Data on crystals that contain phosphorus: band gap, mean nearest-neighbour distance and formation energy

The following data cover 14 crystals that contain phosphorus. Their band gap, mean nearest-neighbour distance and formation energy were calculated with r2SCAN, using VASP. Unlike the other values, the mean atomic mass is fixed by the formula and was not calculated.

| crystal | structure | band gap (eV) | mean nearest-neighbour distance (Å) | formation energy (eV/atom) | mean atomic mass (u) |
|---|---|---|---|---|---|
| Al5As2P3 | R3m | 1.6 | 2.3893 | -0.69 | 37.8 |
| Al3Ga2InAs5P | Cm | 1.5 | 2.4390 | -0.53 | 61.7 |
| Sn3P4 | P-43m | 1.1 | 2.5443 | 0.04 | 68.6 |
| BaSrP2O6 | Cm | 0.9 | 1.7599 | -2.61 | 38.3 |
| AlInSbP | Cm | 0.8 | 2.5340 | -0.30 | 73.6 |
| In3As2P | I-4m2 | 0.4 | 2.6063 | -0.38 | 87.5 |
| In4B2As3P3 | Cm | 0.3 | 2.2198 | -0.13 | 66.5 |
| In4SbAsP2 | C2 | 0.2 | 2.6158 | -0.31 | 89.7 |
| In3SbP2 | Pmm2 | 0.1 | 2.6114 | -0.28 | 88.0 |
| Mo6As5P | P-62m | 0.0 | 2.5091 | -0.34 | 81.8 |
| In2BiP | P-4m2 | 0.0 | 2.6860 | -0.14 | 117.4 |
| Li4PbP2 | R-3m | 0.0 | 2.5324 | -0.47 | 42.4 |
| InIrP | half-Heusler | 0.0 | 2.6276 | -0.04 | 112.7 |
| Pd2Sb2PI | P2_1 | 0.0 | 2.6034 | -0.22 | 102.4 |

Crystals with a larger mean nearest-neighbour distance tend to have a higher mean atomic mass as well. The tendency does not hold for Sn3P4 and Mo6As5P. Here the crystal with the larger mean nearest-neighbour distance, Sn3P4 (2.5443 Å against 2.5091 Å), has the lower mean atomic mass (68.6 u against 81.8 u). The comparison of In3SbP2 with Pd2Sb2PI gives a further exception. The mean nearest-neighbour distance is 2.6114 Å for In3SbP2 and 2.6034 Å for Pd2Sb2PI, so In3SbP2 has the larger mean nearest-neighbour distance, yet its mean atomic mass of 88.0 u is lower than the value of 102.4 u for Pd2Sb2PI. Of the crystals listed, In2BiP has the largest mean nearest-neighbour distance (2.6860 Å) and BaSrP2O6 the smallest mean nearest-neighbour distance (1.7599 Å). Although their mean nearest-neighbour distances are almost equal, at 2.5091 Å and 2.5324 Å, Mo6As5P and Li4PbP2 differ clearly in mean atomic mass: 81.8 u against 42.4 u.

It should be borne in mind that calculations such as these do not establish whether the crystals can be made. Several exist only on paper.